## Calculated distance to the site's neighbours, substitution energy and change in volume per atom of sulfur-doped crystals that contain germanium

The table below gives calculated values of the distance to the site's neighbours, substitution energy and change in volume per atom for 9 sulfur-doped crystals that contain germanium. All calculations used PBE as implemented in GPAW.

| crystal | crystal structure | defect | mean distance to neighbours (Å) | substitution energy (eV) | change in volume (%) |
|---|---|---|---|---|---|
| Si4Ge3C | Pm | S-doped, cell of 32 atoms | 2.47 | -1.375 | 3.7 |
| Si3Ge3N8 | Imm2 | S-doped, cell of 28 atoms | 2.26 | 3.489 | 5.0 |
| Ge2SnTe2Se | P3m1 | S-doped, cell of 24 atoms | 2.53 | -0.157 | -1.9 |
| ZnGeN2 | R3m | S-doped, cell of 28 atoms | 2.36 | 0.712 | 5.9 |
| SiGe | P2_1/m | S-doped, −1.2% biaxial strain in the (001) plane, cell of 32 atoms | 2.52 | 1.089 | 1.1 |
| Si2Ge3Sn | P3m1 | S-doped, cell of 24 atoms | 2.65 | 0.336 | -0.1 |
| NaGe3P3 | Pmc2_1 | S-doped, cell of 28 atoms | 2.40 | 0.458 | 0.4 |
| Ge5SnN8 | R-3m | S-doped, cell of 28 atoms | 2.35 | 1.238 | 5.4 |
| Si2GeC | P3m1 | S-doped, cell of 36 atoms | 2.50 | -0.540 | 4.3 |

Across the table, distance to the site's neighbours and change in volume per atom broadly move in opposite directions. Exceptions do occur. S-doped ZnGeN2 has a larger distance to the site's neighbours than S-doped Si3Ge3N8 (2.36 Å against 2.26 Å), yet its change in volume per atom is larger (5.9 % against 5.0 %). All defects considered are neutral. Their energies are given for atoms exchanged with the pure elements.